Calculated minimum direct gaps for crystals that contain strontium

The table lists the minimum direct gaps of 17 crystals that contain strontium, calculated with revPBE in GPAW 26.7.0. Structures come from a prior relaxation with PBEsol. No calculation enters the mean atomic mass, which the formula alone fixes.

| crystal | mean atomic mass (u) | minimum direct gap (eV) |
|---|---|---|
| BaSrTiO4 (I4mm) | 48 | 2.16 |
| SrZrO3 (P4mm) | 45 | 3.75 |
| Sr2SeSO6 (Pm) | 38 | 3.85 |
| Ba2SrTi3O9 (Cmmm) | 43 | 2.03 |
| SrHfO3 (cubic perovskite) | 63 | 4.12 |
| SrZrSnPbO6 (P4/mmm) | 60 | 2.47 |
| BaSrTi2O6 (Fm-3m) | 42 | 1.90 |
| Sr2TaGaN4 (P4mm) | 60 | 1.11 |
| SrHf2PbO6 (I-42m) | 75 | 3.55 |
| SrTiO3 (cubic perovskite) | 37 | 2.29 |
| SrHfSnPbO6 (P4/mmm) | 69 | 2.59 |
| SrTi2PbO6 (Fm-3m) | 49 | 2.04 |
| BaSrCu4O4 (I-4m2) | 54 | 1.69 |
| SrZrGa2O6 (R32) | 41 | 3.31 |
| BaSrZr2O6 (P4/mmm) | 50 | 3.58 |
| SrSn2PbO6 (I-42m) | 63 | 2.16 |
| BaSrTi2O6 (Pm) | 42 | 2.42 |

No clear link between the mean atomic mass and the minimum direct gap appears in these data.